The density of states near the Fermi level and density of crystals of four elements

The table below lists the density of states near the Fermi level and density of 18 crystals of four elements, all calculated with BEEF-vdW in VASP.

\begin{tabular}{lrrr}
\hline
crystal & structure & DOS within 0.2 eV of the Fermi level (states/eV per atom) & density (g/cm³) \\
\hline
Ti2FeCoSb2 & R3m & 0.9 & 7.21 \\
TiTaAlW & P4mm & 0.6 & 10.98 \\
TiNbAlW & P4mm & 0.6 & 8.79 \\
Ti2TaPd3Ge3 & Amm2 & 0.6 & 9.35 \\
Ti2MnCoSb2 & R3m & 0.6 & 6.96 \\
TiWSi2Ge2 & F222 & 0.4 & 8.09 \\
HfTa3CN3 & Pm-3m & 0.4 & 14.47 \\
HfTi3CN3 & Pm-3m & 0.4 & 7.53 \\
HfTaVN3 & P-6 & 0.3 & 11.19 \\
TaW2CN2 & Cm & 0.3 & 15.32 \\
NbW2CN2 & Cm & 0.3 & 13.04 \\
InBAsP & R3m & 0.3 & 4.99 \\
TiNbSi2Ge2 & F222 & 0.3 & 6.18 \\
BaAl2SnO6 & P4/mmm & 0.3 & 6.03 \\
TaAl2N3O & Immm & 0.3 & 5.62 \\
AlAgPbTe4 & I-4 & 0.2 & 5.54 \\
BaNaTa2O6 & P4/mmm & 0.2 & 7.66 \\
TiW2CN2 & Cm & 0.1 & 12.36 \\
\hline
\end{tabular}

In this table, density of states near the Fermi level and density show no clear connection.